Computed substitution energy, distance to the site's neighbours and change in volume per atom of point defects in crystals that contain arsenic

We calculated the substitution energy, distance to the site's neighbours and change in volume per atom of 10 point defects in crystals that contain arsenic. The method was PET-MAD-S 1.6+D3(BJ), and the program was UPET. The results fill the table below.

| crystal | crystal structure | defect | substitution energy (eV) | mean distance to neighbours (Å) | change in volume (%) |
|---|---|---|---|---|---|
| CsCd4As3 | P4/mmm | Sr-doped, cell of 32 atoms | -0.31 | 4.039 | -3.8 |
| GaIn4Sb3As2 | Cm | Pb-doped, cell of 30 atoms | 0.91 | 2.848 | 1.1 |
| SrZn2As2 | P-3m1 | Te-doped, cell of 30 atoms | 0.03 | 2.802 | 2.2 |
| GaAs | zinc blende | Pb-doped, cell of 32 atoms | 1.59 | 2.663 | 2.5 |
| GaAlAs2 | P3m1 | Sn-doped, cell of 32 atoms | 1.17 | 2.586 | 1.6 |
| Ga5AsP4 | Cm | Mg-doped, cell of 30 atoms | 0.28 | 2.470 | 1.4 |
| GaAl3As4 | P-43m | Zn-doped, cell of 32 atoms | 0.55 | 2.436 | -0.2 |
| Al2GaAs2P | P3m1 | Ge-doped, cell of 24 atoms | 2.09 | 2.388 | 0.5 |
| AlGa2InAs4 | R3m | N-doped, cell of 32 atoms | 1.69 | 2.106 | -3.6 |
| Al2Ga3As5 | Cm | C-doped, cell of 30 atoms | 2.05 | 2.012 | -4.3 |

The substitution energy ranges from -0.31 eV for Sr-doped CsCd4As3 up to 2.09 eV for Ge-doped Al2GaAs2P. There is a clear trend. A higher substitution energy tends to come with a smaller distance to the site's neighbours. A few crystals may break it. Pb-doped GaAs and Zn-doped GaAl3As4 go against the trend. The substitution energy is 1.59 eV for Pb-doped GaAs and 0.55 eV for Zn-doped GaAl3As4. But the distance to the site's neighbours is 2.663 Å for Pb-doped GaAs and 2.436 Å for Zn-doped GaAl3As4, so it is larger for Pb-doped GaAs. The defects are neutral. Their energies are for atoms exchanged with the pure elements.